Using VASP at the PBE level, we obtain the surface energy and band gap for 11 films that contain caesium. The table below summarizes them.

| crystal | crystal structure | film | surface energy (J/m²) | band gap (eV) |
|---|---|---|---|---|
| Cs4NF(010) | C2/m | 9.0 Å | 0.09 | 0.000 |
| Cs2PbCl6(111) | Fm-3m | 6.3 Å | 0.05 | 1.642 |
| Cs2AgF4(001) | I4/mmm | 7.4 Å | 0.08 | 0.000 |
| Cs2PtC2(11-20) | P-3m1 | 5.8 Å | 0.15 | 0.476 |
| CsBiF6(11-20) | R-3 | 12.4 Å | 0.07 | 2.857 |
| Cs2Ni3Se4(110) | Fmmm | 5.4 Å | 0.55 | 0.000 |
| Cs3K2Cl5(110) | P4/mmm | 5.7 Å | 0.13 | 4.216 |
| CsNaCl2(11-20) | R-3m | 8.9 Å | 0.11 | 4.435 |
| Cs2Se3(100) | Cmc2_1 | 4.1 Å | 0.18 | 1.422 |
| Cs2S3(100) | Cmc2_1 | 7.8 Å | 0.14 | 1.717 |
| CsK3Cl4(11-20) | R-3m | 6.9 Å | 0.23 | 3.994 |

Among these crystals, Cs2Ni3Se4(110) has the highest surface energy, 0.55 J/m², and Cs2PbCl6(111) the lowest, 0.05 J/m². The data reveal no systematic link between the band gap and the surface energy.